### Crystals that contain lanthanum, with calculated formation energy, density and mean nearest-neighbour distance

The table below gives formation energy, density and mean nearest-neighbour distance for 9 crystals that contain lanthanum, calculated with PBEsol using the unnamed code. The column with the mean atomic mass was not calculated. It is simply worked out from the chemical formula.

```
crystal,formation energy (eV/atom),density (g/cm³),mean atomic mass (u),mean nearest-neighbour distance (Å)
LaSc3O6 (P3m1),-3.4101,5.07,37,2.16
La2GaInO6 (R3),-2.5129,6.67,56,2.10
La2AlBiO6 (P4/mmm),-2.3836,7.28,61,2.11
LaPt2Si2 (P4/nmm),-1.1663,10.86,117,2.61
Ba3LaAs2 (Immm),-0.8792,5.79,117,3.26
La3Au4Sn4 (Immm),-0.7848,10.47,153,2.90
La5Sn3 (P6_3/mcm),-0.7014,6.65,131,3.27
LaZnAuBi2 (P3m1),-0.4243,9.44,164,2.83
La6MgGa (P4/mmm),-0.1494,6.44,116,3.43
```

- Across the table, a higher formation energy tends to go with a larger mean nearest-neighbour distance.
- Compare LaZnAuBi2 with Ba3LaAs2. Although LaZnAuBi2 has the higher formation energy (-0.4243 eV/atom, against -0.8792 eV/atom), its mean nearest-neighbour distance of 2.83 Å is smaller than the 3.26 Å of Ba3LaAs2.
- Averaging the formation energy over the 3 crystals that contain oxygen gives -2.7689 eV/atom. The same average over the other crystals gives -0.6842 eV/atom.
- Of the crystals listed, La6MgGa has the highest formation energy (-0.1494 eV/atom) and LaSc3O6 the lowest (-3.4101 eV/atom).

Some of the crystals listed exist only on paper. Calculations like these do not show which of them can be made.